Lattice parameter a, electron–phonon coupling constant and c-axis phonon-limited resistivity at 300 K in crystals of the WC type that contain silver, calculated values

The table lists 6 crystals of the WC type that contain silver. For each crystal it gives the lattice parameter a, electron–phonon coupling constant and c-axis phonon-limited resistivity at 300 K. All values were calculated with PBEsol in the unnamed plane-wave code.

```
crystal  a (Å)  electron–phonon coupling λ  c-axis phonon-limited resistivity at 300 K (μΩ cm)
GaAg     2.964                         0.5                                                9.17
CuAg     2.750                         0.2                                                3.28
AgPt     2.766                         0.2                                                4.63
AgPd     2.784                         0.1                                                3.06
InAg     3.184                         0.5                                               10.88
LiAg     2.874                         0.3                                                7.69
```

The electron–phonon coupling constant mostly grows with the c-axis phonon-limited resistivity at 300 K. A few crystals may break this pattern. InAg has the highest c-axis phonon-limited resistivity at 300 K in the table, at 10.88 μΩ cm. AgPd has the lowest, at 3.06 μΩ cm.